# The longitudinal speed of sound, transverse speed of sound and density of crystals that contain palladium

Below are the longitudinal speed of sound, transverse speed of sound and density of 14 crystals that contain palladium. All values come from calculations with SevenNet-l3i5 in SevenNet 0.13.0.

| crystal | longitudinal speed of sound (km/s) | transverse speed of sound (km/s) | density (g/cm³) |
|---|---|---|---|
| NiPd2Pt2Ge (Pmmm) | 3.93 | 1.36 | 12.24 |
| CaZrPd2Sn2 (R3m) | 4.00 | 1.83 | 6.78 |
| LiPd (WC type) | 4.12 | 2.01 | 6.61 |
| Pd6Si5Ge (P4mm) | 4.36 | 1.31 | 7.86 |
| ScPd3 (Cu3Au type) | 4.70 | 2.32 | 9.34 |
| Pd4Si3Ge (Pm) | 4.92 | 2.04 | 7.78 |
| VPd3 (Cu3Au type) | 5.08 | 2.53 | 10.31 |
| NiPd2IrSi4 (Pm) | 5.14 | 2.23 | 8.37 |
| Ni2Pd (P-3m1) | 5.15 | 2.56 | 9.78 |
| MnCoNi3Pd3 (P-4m2) | 5.21 | 2.59 | 9.75 |
| Ni3Pd (Cu3Au type) | 5.27 | 2.54 | 9.66 |
| Ni4Pd (C2/m) | 5.32 | 2.50 | 9.53 |
| Ni3PdSi4 (Pm) | 5.89 | 2.61 | 6.36 |
| TiV3Co3PdSi4 (Pm) | 6.49 | 3.11 | 6.41 |

On the whole, the transverse speed of sound and the longitudinal speed of sound rise together: where the transverse speed of sound is higher, the longitudinal speed of sound is mostly higher too. The trend does not hold for Ni2Pd and Ni4Pd. Although Ni2Pd has the higher transverse speed of sound, 2.56 km/s compared with 2.50 km/s, its longitudinal speed of sound of 5.15 km/s is lower than that of Ni4Pd, 5.32 km/s. The comparison of CaZrPd2Sn2 with Pd6Si5Ge shows the same kind of departure. Although CaZrPd2Sn2 has a higher transverse speed of sound than Pd6Si5Ge (1.83 km/s versus 1.31 km/s), its longitudinal speed of sound is lower, 4.00 km/s as opposed to 4.36 km/s. The 3 crystals that contain germanium have a mean longitudinal speed of sound of 4.40 km/s. For the others, the mean is 5.12 km/s. Of the crystals in the table, TiV3Co3PdSi4 has the highest longitudinal speed of sound (6.49 km/s) and NiPd2Pt2Ge has the lowest longitudinal speed of sound (3.93 km/s). Calculations of this kind do not show whether all of these crystals can be made, and some of them exist only on paper.